This table lists the volume per atom, formation energy and band gap of 10 crystals of space group I-4m2, calculated with PBE+D4 in CP2K 2026.2. No calculation is needed for the mean atomic mass, since the formula fixes it. These calculations don't settle whether all of the crystals can be made, and some have so far appeared only on paper.

```
crystal,volume per atom (Å³),formation energy (eV/atom),band gap (eV),mean atomic mass (u)
Zn2HgSe2S,23.800,-0.5655,0.4,86.89
Ga3SbAs2,24.831,-0.2032,0.0,80.13
In3SbAs2,30.848,-0.1082,0.0,102.68
AlGa2Sb2P,25.885,-0.1407,0.5,73.49
GaIn2As2N,22.065,-0.0412,0.0,77.20
Ga3AsP2,21.068,-0.3815,1.2,57.67
MgZn2Se2S,22.891,-0.9146,1.8,57.51
In3AsP2,26.744,-0.1898,0.2,80.22
In3SbP2,28.719,-0.1193,0.0,88.03
GaIn2SbAs2,28.790,-0.1256,0.0,95.16
```

The volume per atom and the mean atomic mass mostly move together, so a larger volume per atom usually means a higher mean atomic mass. Compare AlGa2Sb2P with Zn2HgSe2S. Although the volume per atom of AlGa2Sb2P is larger (25.885 Å³ against 23.800 Å³), its mean atomic mass is lower, at 73.49 u against 86.89 u. For the 5 crystals that contain antimony, the mean volume per atom comes to 27.815 Å³. The remaining crystals average 23.314 Å³.